### Calculated net spin moment per atom and formation energy across crystals that contain tantalum

We run Quantum ESPRESSO with PBE on 9 crystals that contain tantalum and report their calculated net spin moment per atom and formation energy in the table.

| crystal | net moment per atom (μB) | formation energy (eV/atom) |
|---|---|---|
| Ta4Al7Co (Imm2) | 0.06 | -0.2285 |
| TiTa2NbO8 (Pmmm) | 0.06 | -2.6849 |
| TiTaO4 (Cmmm) | 0.12 | -2.8492 |
| Ti2TaNbO8 (Immm) | 0.12 | -2.8206 |
| Hf2TaVO8 (P2/m) | 0.16 | -2.9877 |
| Ti2TaVO8 (P1) | 0.17 | -2.8031 |
| Ta2VO6 (Cmmm) | 0.28 | -2.6071 |
| TaNbV2O8 (Pmmm) | 0.29 | -2.4664 |
| TaCrN2 (P-6) | 0.30 | -0.6943 |

The mean net spin moment per atom reaches 0.12 μB among the 4 crystals that contain titanium and 0.22 μB among the rest. In this table, the net spin moment per atom and the formation energy show no clear relation.